## Calculated density of states near the Fermi level and volume per atom of crystals of space group Pmmm

The table lists density of states near the Fermi level and volume per atom for 16 crystals of space group Pmmm, calculated with PBE in VASP. Only the mean atomic mass is not a calculated quantity, as it is set by the formula.

```
crystal,DOS within 0.2 eV of the Fermi level (states/eV per atom),volume per atom (Å³),mean atomic mass (u)
AlCoNiPt,1.03,12.703,84.9
Ni3Pt3Si2,0.44,12.924,102.2
BaSrHfNbO6,0.28,14.073,59.2
MgMn2Al4Ni,0.48,14.076,37.6
Ti2AlCu,1.02,15.277,46.6
Cu3TeC,0.67,15.634,66.0
Ti3Al5,0.60,16.044,34.8
Ta3NbP4,0.65,16.257,95.0
Al3GaCu2,0.33,16.506,46.3
Al3In,0.42,19.604,48.9
LiLaSnP2,0.30,21.316,65.3
Cd3SeC,0.11,22.012,85.6
KLaSi4,0.47,22.946,48.4
Zn2Sn2TeSe3,0.25,25.185,91.6
Cd2Sn2TeSe3,0.19,26.978,103.3
Hg2Sn2TeSe3,0.27,27.285,125.4
```

Broadly, a crystal with a larger volume per atom has a lower density of states near the Fermi level. Compared with BaSrHfNbO6, Ta3NbP4 has a larger volume per atom (16.257 Å³, 14.073 Å³) and still a higher density of states near the Fermi level (0.65 states/eV per atom, 0.28 states/eV per atom). Values of density of states near the Fermi level run from 0.11 states/eV per atom (Cd3SeC) up to 1.03 states/eV per atom (AlCoNiPt).